Table of elastic constant C44, mean nearest-neighbour distance and Young's modulus for a set of crystals of three elements

Calculations with SevenNet-l3i5 in SevenNet 0.13.0 have now been completed for 7 crystals of three elements, and the table presents the resulting elastic constant C44, mean nearest-neighbour distance and Young's modulus.

\begin{tabular}{lrrr}
\hline
crystal & C44 (GPa) & mean nearest-neighbour distance (Å) & Young's modulus (GPa) \\
\hline
ScGaN2 (P4/mmm) & 128 & 2.2130 & 300.8 \\
CrW3B8 (P3m1) & 112 & 1.9246 & 329.5 \\
Co2NiCu3 (P4/mmm) & 108 & 2.5117 & 171.4 \\
Ca3ZnO4 (Pm-3m) & 69 & 2.3646 & 174.5 \\
Mg3SO2 (P-3m1) & 58 & 2.2841 & 145.1 \\
Rb2Zr2O5 (P4/mmm) & 36 & 2.2673 & 95.8 \\
Sr3PbO (Pm-3m) & 20 & 2.8264 & 49.3 \\
\hline
\end{tabular}

The largest mean nearest-neighbour distance in the table belongs to Sr3PbO (2.8264 Å), the smallest to CrW3B8 (1.9246 Å). In general, the larger the mean nearest-neighbour distance, the lower the Young's modulus, with some exceptions. One departure from the trend concerns Co2NiCu3 and Rb2Zr2O5. With a mean nearest-neighbour distance of 2.5117 Å, Co2NiCu3 lies above Rb2Zr2O5 at 2.2673 Å, but its Young's modulus, 171.4 GPa, is higher than that of Rb2Zr2O5, 95.8 GPa.